Results for crystals that contain caesium: formation energy and volume per atom

The table below lists the formation energy and volume per atom of 6 crystals that contain caesium, calculated with PET-MAD-S 1.6+D3(BJ) in UPET. The mean atomic mass is not a result of the calculations. It follows directly from the chemical formula.

```
crystal,structure,formation energy (eV/atom),mean atomic mass (u),volume per atom (Å³)
Cs2CaH2Cl2,P4/mmm,-1.5077,54.1,32.50
Cs2TaNbS6,Fm-3m,-1.2839,73.2,23.40
Cs2HgTe2,Pbam,-0.9435,144.3,47.49
CsNa2CuS2,P4mm,-0.7584,51.1,27.35
CsK2Sb,Heusler,-0.6159,83.2,38.32
Cs2GeH6,Fm-3m,-0.1094,38.3,17.51
```

As the volume per atom becomes larger, the mean atomic mass mostly becomes higher too, with some exceptions. The trend does not hold everywhere. Compare Cs2CaH2Cl2 and Cs2TaNbS6, with a volume per atom of 32.50 Å³ and 23.40 Å³ respectively. Although Cs2CaH2Cl2 has the larger volume per atom, its mean atomic mass of 54.1 u is lower than the 73.2 u found for Cs2TaNbS6.